### Calculated density of states near the Fermi level and minimum optical phonon frequency of crystals of space group P4/mmm

For 7 crystals of space group P4/mmm, the density of states near the Fermi level and minimum optical phonon frequency were calculated with PBE using the unnamed code. The results are collected in the following table.

| crystal | DOS within 0.2 eV of the Fermi level (states/eV per atom) | min. optical phonon at Γ (cm⁻¹) |
|---|---|---|
| NbRuN2 | 0.53 | -243 |
| Sr2TaBiO6 | 0.09 | -212 |
| LaZnPt2 | 0.40 | 53 |
| Mg2AgPd | 0.35 | 94 |
| TiVZn6 | 0.67 | 110 |
| Li2MgSn | 0.27 | 117 |
| AlCu | 0.32 | 224 |

The density of states near the Fermi level and the minimum optical phonon frequency do not appear to be related in any clear way here. TiVZn6 shows the highest density of states near the Fermi level, 0.67 states/eV per atom, whereas Sr2TaBiO6 shows the lowest, 0.09 states/eV per atom.

Negative values in the phonon table denote imaginary frequencies. Their presence indicates that the structure is not stable in this form.